The table lists the elastic constant C33, minimum direct gap and bulk modulus of 10 crystals that contain oxygen, which we calculate with LDA in SIESTA.

```json
[
  {"crystal": "BaSnO2 (P4mm)", "C33 (GPa)": 63, "minimum direct gap (eV)": 1.0, "bulk modulus (GPa)": 73.44},
  {"crystal": "Ba4Sb2O (I4/mmm)", "C33 (GPa)": 75, "minimum direct gap (eV)": 0.7, "bulk modulus (GPa)": 45.21},
  {"crystal": "BaSrW2O8 (I-4)", "C33 (GPa)": 100, "minimum direct gap (eV)": 4.4, "bulk modulus (GPa)": 78.34},
  {"crystal": "GeSb2O6 (P-31m)", "C33 (GPa)": 109, "minimum direct gap (eV)": 1.7, "bulk modulus (GPa)": 113.81},
  {"crystal": "MgZnO2 (P3m1)", "C33 (GPa)": 150, "minimum direct gap (eV)": 1.9, "bulk modulus (GPa)": 140.76},
  {"crystal": "CdSnO3 (R32)", "C33 (GPa)": 205, "minimum direct gap (eV)": 0.5, "bulk modulus (GPa)": 168.97},
  {"crystal": "ZnSnO3 (R32)", "C33 (GPa)": 254, "minimum direct gap (eV)": 1.3, "bulk modulus (GPa)": 186.60},
  {"crystal": "AlInO3 (R3m)", "C33 (GPa)": 348, "minimum direct gap (eV)": 2.5, "bulk modulus (GPa)": 205.75},
  {"crystal": "InAgO2 (R-3m)", "C33 (GPa)": 354, "minimum direct gap (eV)": 1.1, "bulk modulus (GPa)": 135.99},
  {"crystal": "SrTiO3 (I4/mcm)", "C33 (GPa)": 378, "minimum direct gap (eV)": 1.9, "bulk modulus (GPa)": 197.74}
]
```

SrTiO3 has the highest elastic constant C33 in the table (378 GPa), and BaSnO2 has the lowest elastic constant C33 (63 GPa). A higher elastic constant C33 largely goes together with a higher bulk modulus, though not for every pair of crystals. Compared with CdSnO3, InAgO2 has a higher elastic constant C33 (354 GPa against 205 GPa) but a lower bulk modulus (135.99 GPa against 168.97 GPa), contrary to the trend. Crystals that contain barium, 3 in number, reach a mean elastic constant C33 of 79 GPa, while the others reach 257 GPa.